### Calculated density of states near the Fermi level and Fermi velocity for crystals of space group Pmm2 that contain nitrogen

For 6 crystals of space group Pmm2 that contain nitrogen, the density of states near the Fermi level and Fermi velocity were calculated with WC using FLEUR, and the results are collected in the table. The geometries came from an earlier relaxation with r2SCAN. The mean atomic mass was derived from the formula of each crystal rather than calculated.

```
crystal,DOS within 0.2 eV of the Fermi level (states/eV per atom),mean atomic mass (u),mean Fermi velocity (×10⁵ m/s)
TiNbCN,0.752,42,2.580
NbVCN,0.705,42,2.691
CrWN2,0.632,66,3.320
TiNbN2,0.616,42,2.801
TaNbCN,0.540,75,3.642
BaPbNCl,0.278,98,3.769
```

- Crystals with a higher density of states near the Fermi level mostly had a lower Fermi velocity.
- CrWN2 did not follow this tendency. Its density of states near the Fermi level was higher than that of TiNbN2 (0.632 states/eV per atom against 0.616 states/eV per atom), yet its Fermi velocity was higher, at 3.320 ×10⁵ m/s against 2.801 ×10⁵ m/s.
- A mean density of states near the Fermi level of 0.666 states/eV per atom was found for the 3 crystals that contain carbon, and one of 0.509 states/eV per atom for all others.
- TiNbCN gave the highest density of states near the Fermi level of all the crystals listed (0.752 states/eV per atom), and BaPbNCl gave the lowest density of states near the Fermi level (0.278 states/eV per atom).